# On the change in volume per atom, substitution energy and distance to the site's neighbours of chlorine-doped crystals

The following table gathers calculated change in volume per atom, substitution energy and distance to the site's neighbours for 10 chlorine-doped crystals. The calculations were performed in VASP 6.6.1 at the PBEsol level.

| crystal | crystal structure | defect | change in volume (%) | substitution energy (eV) | mean distance to neighbours (Å) |
|---|---|---|---|---|---|
| NbMoB4 | Pmmm | Cl-doped, cell of 24 atoms | 6.8 | 6.7 | 2.225 |
| In2Fe2SeC | P4mm | Cl-doped, cell of 24 atoms | -0.3 | 1.0 | 2.226 |
| TiIrO4 | Cmmm | Cl-doped, cell of 24 atoms | 3.1 | 2.0 | 2.346 |
| SiC | P6_3mc | Cl-doped, cell of 32 atoms | 4.0 | 4.2 | 2.373 |
| ZrTiCN | P4mm | Cl-doped, cell of 32 atoms | 2.6 | 0.5 | 2.448 |
| ZrHf5N6 | P2/m | Cl-doped, cell of 24 atoms | 3.9 | 5.1 | 2.481 |
| NaF | rock salt | Cl-doped, cell of 32 atoms | 5.3 | 2.5 | 2.529 |
| TaNbO5 | Pmc2_1 | Cl-doped, cell of 28 atoms | 4.3 | 2.9 | 2.586 |
| Cd4TeS3 | P3m1 | Cl-doped, cell of 32 atoms | 2.0 | 0.5 | 2.768 |
| Cd4Te3Se | Pmm2 | Cl-doped, cell of 32 atoms | 1.4 | 0.5 | 2.821 |

Taken as a whole, the table shows the change in volume per atom increasing with the substitution energy, albeit not in every case. The tendency does not hold for Cl-doped ZrHf5N6 and Cl-doped NaF. Although the substitution energy of Cl-doped ZrHf5N6 is higher (5.1 eV as against 2.5 eV), its change in volume per atom of 3.9 % is smaller than the 5.3 % of Cl-doped NaF. The change in volume per atom is largest for Cl-doped NbMoB4, with 6.8 %, and smallest for Cl-doped In2Fe2SeC, with -0.3 %. Only neutral defects are considered here, and their energies assume that atoms are exchanged with the pure elements.